Calculated Grüneisen parameter, shear modulus and elastic constant C11 of crystals that contain selenium

Shown below are 12 crystals that contain selenium with their Grüneisen parameter, shear modulus and elastic constant C11. All values were calculated with PET-OMAD-S using UPET.

```
crystal   structure  Grüneisen parameter at 300 K  shear modulus (GPa)  C11 (GPa)
MgPbTeSe        R3m                           1.8                25.01      79.91
ZnHgSe2       P-4m2                           0.6                20.67      88.61
CuSe2          Pa-3                           1.3                23.07      98.95
Zn2SeS        P-4m2                           0.8                30.65     119.94
Cu3PSe4       P-43m                           0.9                27.81      95.92
NiSe2          Pa-3                           2.0                47.27     176.06
MgZn2Se3       P3m1                           0.6                21.68      90.60
Zn2BeSe3      I-4m2                           0.8                33.38     118.73
HfGeSe       P4/nmm                           1.6                68.18     184.00
RhSe2          Pa-3                           1.7                49.25     202.43
CoSe2          Pa-3                           1.7                73.04     235.21
IrAsSe        P2_13                           1.4                99.97     318.67
```

As a rule, the crystals with the higher elastic constant C11 are also those whose shear modulus is higher. MgZn2Se3 and MgPbTeSe go against this tendency. The elastic constant C11 of MgZn2Se3 is higher (90.60 GPa against 79.91 GPa), while its shear modulus is lower: 21.68 GPa against 25.01 GPa.

Grouping the table shows a mean elastic constant C11 of 104.47 GPa among the 4 crystals that contain zinc and of 173.89 GPa among the remainder. The elastic constant C11 ranges from 79.91 GPa for MgPbTeSe to 318.67 GPa for IrAsSe.